# Calculated minimum direct gaps of crystals of three elements

Listed below are the minimum direct gaps of 15 crystals of three elements, as calculated with HSE03 in VASP 6.6.1. All structures were first relaxed with PBE, and these relaxed structures were used here. No calculation is needed for the mean atomic mass, which follows from the formula alone.

```
crystal,mean atomic mass (u),minimum direct gap (eV)
Rb2HfF6 (P-3m1),51.5,8.950
Sc2CdS4 (I-4),47.2,3.557
B4Sb3P (P-43m),54.9,1.255
HfGeO4 (Pnc2),52.5,4.468
Ge2N2O (Cmc2_1),37.9,3.864
LaNbO4 (P-4m2),49.3,3.030
Au4SeS (Amm2),149.8,0.902
HfGeO3 (Amm2),59.8,4.002
Na4SeS (Amm2),33.8,2.090
ZrTiO4 (P4/nbm),33.8,4.371
Cd2TeSe (P-4m2),107.8,1.052
ZrHfO4 (P4/mmm),55.6,4.678
SrHfO3 (Amm2),62.8,5.394
NbCuO3 (R3c),40.9,1.798
BaZrO3 (cubic perovskite),55.3,4.653
```

Knowing the mean atomic mass of a crystal here says little about its minimum direct gap. A close match in mean atomic mass does not mean a close match in minimum direct gap. Rb2HfF6 has 51.5 u and HfGeO4 52.5 u, yet the minimum direct gap is 8.950 eV for the one and 4.468 eV for the other.